### Basal-plane product of resistivity and mean free path and Poisson's ratio for a set of crystals that contain aluminium

This section collects basal-plane product of resistivity and mean free path and Poisson's ratio for 7 crystals that contain aluminium. The values are results of PBEsol calculations carried out with VASP.

| crystal | basal-plane product of resistivity and mean free path (×10⁻¹⁶ Ω m²) | Poisson's ratio |
|---|---|---|
| Sc3AlCu2 (P4/mmm) | 12.10 | 0.285 |
| Al3RhIr2 (P4/mmm) | 20.21 | 0.285 |
| AlRh2Ir (P4/mmm) | 6.31 | 0.285 |
| Al2CuRu3 (P-3m1) | 7.02 | 0.297 |
| Nb3AlCu2 (P4/mmm) | 7.24 | 0.324 |
| AlMo3 (P4/mmm) | 11.30 | 0.345 |
| AlAg (P-3m1) | 10.46 | 0.378 |

For these crystals, knowing the Poisson's ratio says little about the basal-plane product of resistivity and mean free path.